Calculated ionisation energy and minimum direct gap of films with (11-20) faces

Listed here are 6 films with (11-20) faces with their ionisation energy and minimum direct gap, calculated at the BEEF-vdW level using VASP 6.6.1. I took the structures from an earlier relaxation with HSE06.

```
crystal           crystal structure    film  ionisation energy (eV)  minimum direct gap (eV)
La2MgHfO6(11-20)                R-3   5.7 Å                     5.8                      3.4
AlBPN(11-20)                   P3m1   7.9 Å                     5.5                      1.9
KZnP(11-20)                P6_3/mmc   8.1 Å                     4.0                      1.2
InHgPSe(11-20)                  R3m   8.4 Å                     5.6                      1.0
In4AsP3(11-20)                  R3m  10.5 Å                     5.4                      1.0
Mg3N2(11-20)                   R-3c   5.4 Å                     3.1                      0.2
```

Among these crystals, the ionisation energy reaches its maximum of 5.8 eV for La2MgHfO6(11-20) and its minimum of 3.1 eV for Mg3N2(11-20). The table shows a general trend of larger minimum direct gaps in crystals with higher ionisation energies. InHgPSe(11-20) does not fit this tendency: its ionisation energy is higher than that of KZnP(11-20) (5.6 eV against 4.0 eV), yet its minimum direct gap is smaller (1.0 eV against 1.2 eV).